# Calculated surface energy, mean nearest-neighbour distance and work function of films with (11-20) faces

Listed are 14 films with (11-20) faces and their surface energy, mean nearest-neighbour distance and work function. The calculations used PBEsol and were carried out in Quantum ESPRESSO.

| crystal | crystal structure | film | surface energy (J/m²) | mean nearest-neighbour distance (Å) | work function (eV) |
|---|---|---|---|---|---|
| Li5Mg(11-20) | P-6m2 | 6.1 Å | 0.6 | 2.96 | 3.03 |
| AgPt(11-20) | R-3m | 9.7 Å | 1.8 | 2.71 | 4.74 |
| TaCu(11-20) | R-3m | 6.9 Å | 2.2 | 2.58 | 3.78 |
| CaAl2Si2(11-20) | P-3m1 | 6.2 Å | 1.1 | 2.57 | 4.22 |
| Al3Co(11-20) | R-3m | 8.4 Å | 1.6 | 2.46 | 4.14 |
| Al5NiCuPt2(11-20) | P3m1 | 4.0 Å | 1.4 | 2.44 | 4.53 |
| Ni2Ge(11-20) | P6_3/mmc | 7.9 Å | 1.5 | 2.35 | 4.99 |
| CoNiIrSi6(11-20) | P3m1 | 7.7 Å | 1.6 | 2.30 | 4.92 |
| NiMoP2(11-20) | P6_3/mmc | 5.0 Å | 2.1 | 2.25 | 4.88 |
| Ta2GaC(11-20) | P6_3/mmc | 6.2 Å | 2.9 | 2.24 | 3.87 |
| ZrNbCN(11-20) | P3m1 | 9.4 Å | 3.2 | 2.14 | 3.65 |
| ZrTiC(11-20) | R3m | 4.8 Å | 2.8 | 2.08 | 3.22 |
| TiAlN2(11-20) | R-3m | 7.2 Å | 3.0 | 1.99 | 3.78 |
| NbSiC2(11-20) | R3m | 8.0 Å | 1.9 | 1.90 | 4.04 |

The surface energy mostly runs against the mean nearest-neighbour distance. A larger mean nearest-neighbour distance usually comes with a lower surface energy. TaCu(11-20) and CoNiIrSi6(11-20) go against this. Although TaCu(11-20) has the larger mean nearest-neighbour distance of the two (2.58 Å and 2.30 Å), its surface energy of 2.2 J/m² is higher than the 1.6 J/m² of CoNiIrSi6(11-20). The mean nearest-neighbour distance alone does not settle the surface energy. TaCu(11-20) and CaAl2Si2(11-20) are close in mean nearest-neighbour distance (2.58 Å, 2.57 Å) yet differ clearly in surface energy (2.2 J/m², 1.1 J/m²). The mean nearest-neighbour distance is largest for Li5Mg(11-20), at 2.96 Å, and smallest for NbSiC2(11-20), at 1.90 Å.